Crystals of two elements, with calculated volume per atom and density

Calculations with PBE+D3(BJ)+ATM in GPAW 26.7.0 gave the volume per atom and density of 7 crystals of two elements, which are collected in the table. The mean atomic mass in the table is not a result of the calculations. It follows directly from the chemical formula.

| crystal | volume per atom (Å³) | density (g/cm³) | mean atomic mass (u) |
|---|---|---|---|
| TiSe (CsCl type) | 15.7 | 6.69 | 63.4 |
| LiO (CsCl type) | 7.6 | 2.52 | 11.5 |
| NdN (rock salt) | 15.7 | 8.38 | 79.1 |
| HgTe (zinc blende) | 35.2 | 7.74 | 164.1 |
| WS2 (P6_3/mmc) | 17.6 | 7.80 | 82.7 |
| NaCl (CsCl type) | 20.3 | 2.38 | 29.2 |
| TiSi2 (P6/mmm) | 13.6 | 4.22 | 34.7 |

A higher density mostly goes together with a higher mean atomic mass in this table. Against the tendency, NdN shows a higher density than HgTe (8.38 g/cm³ against 7.74 g/cm³) together with a lower mean atomic mass (79.1 u against 164.1 u). Density is the mean atomic mass divided by the volume per atom. The atoms of HgTe are heavier than those of NdN, but each occupies 35.2 Å³, against 15.7 Å³. The larger volume per atom is therefore why HgTe is the less dense crystal. The density of HgTe is 7.74 g/cm³ and that of WS2 is 7.80 g/cm³, almost equal. Their mean atomic mass, however, differs clearly: 164.1 u against 82.7 u. Among these crystals the density is highest for NdN (8.38 g/cm³) and lowest for NaCl (2.38 g/cm³).